Mean nearest-neighbour distance, surface energy and work function for a set of films with (100) faces that contain silicon

Listed here are 17 films with (100) faces that contain silicon with their mean nearest-neighbour distance, surface energy and work function, each obtained from a PBE calculation in the unnamed plane-wave code.

```
crystal           crystal structure    film  mean nearest-neighbour distance (Å)  surface energy (J/m²)  work function (eV)
VWMoSi6(100)                   Fmm2   9.1 Å                               2.5387                   2.16               4.198
LaNi2SiSn(100)                 I4mm   8.5 Å                               2.4359                   1.14               3.845
Co2NiSi6(100)                  Immm   7.6 Å                               2.3202                   1.59               4.994
Co2Si(100)                     Pnma   7.3 Å                               2.3037                   2.30               4.485
IrSi(100)                      Pnma  16.7 Å                               2.4027                   2.49               4.945
W3Si4Ge2(100)                  C2/m  12.0 Å                               2.6027                   2.07               4.493
W2MoSi6(100)                   Fmmm   6.8 Å                               2.5505                   2.23               4.290
NiPdSi2(100)                 Pmn2_1   5.1 Å                               2.3000                   1.40               4.499
ZrHfSi2(100)                 P2_1/m  10.6 Å                               2.6182                   1.81               3.597
HfSi(100)                      Pnma   3.4 Å                               2.5481                   2.36               3.181
NiPdSiGe(100)                Pmn2_1   6.7 Å                               2.3352                   1.25               4.508
MoSiGe(100)                    I4mm  11.5 Å                               2.6067                   2.23               4.696
PdPt5Si3(100)                    C2  18.4 Å                               2.4505                   1.34               5.207
WMoSi4(100)                    Cmmm   9.1 Å                               2.5412                   2.22               4.284
LuRu2Si2(100)                I4/mmm   4.2 Å                               2.4762                   2.15               4.435
Si2Ge3Sn6Pb(100)                 C2   6.6 Å                               2.7092                   0.63               4.595
NbSi2(100)                   I4/mmm   6.6 Å                               2.5566                   2.23               4.336
```

Here, work function seems unrelated to surface energy. On average, the surface energy comes to 1.34 J/m² for the 4 crystals that contain nickel, against 2.02 J/m² for the rest. Among these crystals, IrSi(100) has the highest surface energy (2.49 J/m²) and Si2Ge3Sn6Pb(100) the lowest (0.63 J/m²).